Sheets that contain sulfur and their calculated effective hole mass, electron affinity and ionisation energy

For 9 sheets that contain sulfur, the effective hole mass, electron affinity and ionisation energy given below were calculated at the LDA level using GPAW. The crystal structures had been relaxed beforehand with PBEsol.

\begin{tabular}{lrrr}
\hline
crystal & hole mass (mₑ) & electron affinity (eV) & ionisation energy (eV) \\
\hline
ZrSeS & 0.17 & 5.50 & 5.948 \\
HfSeS & 0.18 & 5.35 & 5.892 \\
SnSeS & 0.38 & 5.31 & 6.185 \\
PtSeS & 0.86 & 4.65 & 6.058 \\
As2S3 & 0.67 & 3.70 & 5.724 \\
As4SeS5 & 0.56 & 3.69 & 5.599 \\
As2Se2S & 0.41 & 3.69 & 5.304 \\
Sn3SO6 & 1.05 & 3.64 & 5.824 \\
Pb3SO6 & 1.21 & 3.46 & 6.085 \\
\hline
\end{tabular}

In general, the effective hole mass is smaller where the electron affinity is larger, although the trend is not strict. PtSeS and As2Se2S run against this tendency. The electron affinity of PtSeS is larger (4.65 eV against 3.69 eV), yet its effective hole mass is larger (0.86 mₑ against 0.41 mₑ). A close agreement in electron affinity between As2Se2S (3.69 eV) and Sn3SO6 (3.64 eV) is not reflected in their effective hole mass, which is 0.41 mₑ for As2Se2S and 1.05 mₑ for Sn3SO6. Averaged over the 6 crystals that contain selenium, the effective hole mass is 0.43 mₑ. For the remaining crystals the mean is 0.98 mₑ. Among the crystals listed, Pb3SO6 has the largest effective hole mass (1.21 mₑ) and ZrSeS the smallest (0.17 mₑ).